# Calculated minimum direct gaps for crystals that contain chlorine

Calculations with LDA in GPAW 26.7.0 supplied the minimum direct gaps for the 8 crystals that contain chlorine listed here. The crystal structures used here had previously been relaxed with PBE+D3(BJ). Mean atomic masses follow from the chemical formulas and are therefore not computed quantities.

| crystal | minimum direct gap (eV) | mean atomic mass (u) |
|---|---|---|
| ZnCd2Cl6 (C2/m) | 3.48 | 56 |
| CuSbCl4 (C2/m) | 0.57 | 55 |
| ScVAs2Cl2 (Pm) | 0.40 | 53 |
| SeCl4 (P2_12_12_1) | 2.20 | 44 |
| TiCu2P2Cl2 (Fmm2) | 0.59 | 44 |
| Ga4N3Cl3 (Cm) | 1.93 | 43 |
| TiZnCl2O2 (Pmm2) | 2.13 | 36 |
| K2CaH2Cl2 (P4/mmm) | 3.19 | 27 |

In this table, the minimum direct gap and the mean atomic mass show no clear relation to each other. Among these crystals, ZnCd2Cl6 has the largest minimum direct gap, at 3.48 eV, and ScVAs2Cl2 the smallest, at 0.40 eV.